The following data cover 12 point defects in crystals that contain nitrogen. Their change in volume per atom and substitution energy were calculated with r2SCAN, using VASP.

| crystal | crystal structure | defect | change in volume (%) | substitution energy (eV) |
|---|---|---|---|---|
| Ta5NbN6 | Pmm2 | O-doped, cell of 24 atoms | 0.172 | -0.5 |
| Mg2AlIN2 | I-4m2 | Li-doped, cell of 30 atoms | -0.817 | 2.2 |
| Hf4TiC2N3 | R3m | Bi-doped, cell of 30 atoms | 2.644 | 8.6 |
| HfTi3C2N2 | P4/mmm | Mo-doped, cell of 32 atoms | 0.045 | 2.4 |
| HfTiN2 | Pmmn | W-doped, cell of 32 atoms | 0.181 | 3.8 |
| TaN | WC type | Bi-doped, cell of 36 atoms | 2.214 | 7.3 |
| TiN | rock salt | Na-doped, cell of 54 atoms | 0.370 | 2.8 |
| Zr2Hf2CN3 | R-3m | Ta-doped, cell of 32 atoms | -0.817 | 1.9 |
| AlN | zinc blende | Fe-doped, cell of 54 atoms | 0.423 | 3.6 |
| Sc2AlInN4 | Pmm2 | Sn-doped, cell of 32 atoms | 1.999 | 3.9 |
| Ge3Sn3N8 | R-3m | Bi-doped, cell of 28 atoms | 2.547 | 3.5 |
| Ti3CrN4 | P4/mmm | Cl-doped, cell of 32 atoms | 4.296 | 4.2 |

At 8.6 eV, the substitution energy of Bi-doped Hf4TiC2N3 is the highest in the table. The substitution energy of O-doped Ta5NbN6, at -0.5 eV, is the lowest. On the whole, a larger change in volume per atom goes with a higher substitution energy. The tendency does not hold for O-doped Ta5NbN6 and Li-doped Mg2AlIN2. Here the crystal with the larger change in volume per atom, O-doped Ta5NbN6 (0.172 % against -0.817 %), has the lower substitution energy (-0.5 eV against 2.2 eV). Defect energies refer to neutral defects, with atoms exchanged with the pure elements.